Formation energy, transverse speed of sound and longitudinal speed of sound in a set of crystals that contain cadmium

We calculated the formation energy, transverse speed of sound and longitudinal speed of sound of 13 crystals that contain cadmium with PET-MAD-S 1.6+D3(BJ) in UPET, and the table collects the results.

```
crystal      structure  formation energy (eV/atom)  transverse speed of sound (km/s)  longitudinal speed of sound (km/s)
Cd2Hg2Te3Se         Cm                     −0.3931                               1.2                               2.874
Cd2HgTe2Se        Imm2                     −0.4590                               1.3                               2.986
ZnCdAsI            R3m                     −0.3683                               1.5                               3.016
Cd4HgTe4Se        Imm2                     −0.4934                               1.4                               3.036
MgCdHgTe3         C222                     −0.5989                               1.4                               3.060
Cd2TeSe          P-4m2                     −0.6291                               1.5                               3.293
CdAg2SiTe4       I-42m                     −0.1942                               1.6                               3.372
MgZnCd2Te4         I-4                     −0.6789                               1.7                               3.428
Cd3Hg2Se2S3        R3m                     −0.5835                               1.5                               3.438
Cd8TeSe7          P3m1                     −0.7093                               1.6                               3.440
Zn2Cd3HgSe6       P3m1                     −0.6701                               1.7                               3.571
BeCdSeS            R3m                     −0.8701                               2.5                               4.740
Mg3CdSe2S2          Cm                     −1.3881                               2.3                               4.803
```

Comparing any two crystals, the one with the higher transverse speed of sound usually has the higher longitudinal speed of sound too. The tendency does not hold for ZnCdAsI and MgCdHgTe3. Although ZnCdAsI has the higher transverse speed of sound, 1.5 km/s compared with 1.4 km/s, its longitudinal speed of sound of 3.016 km/s is lower than the 3.060 km/s of MgCdHgTe3. The 3 crystals that contain sulfur have a mean transverse speed of sound of 2.1 km/s, the others one of 1.5 km/s.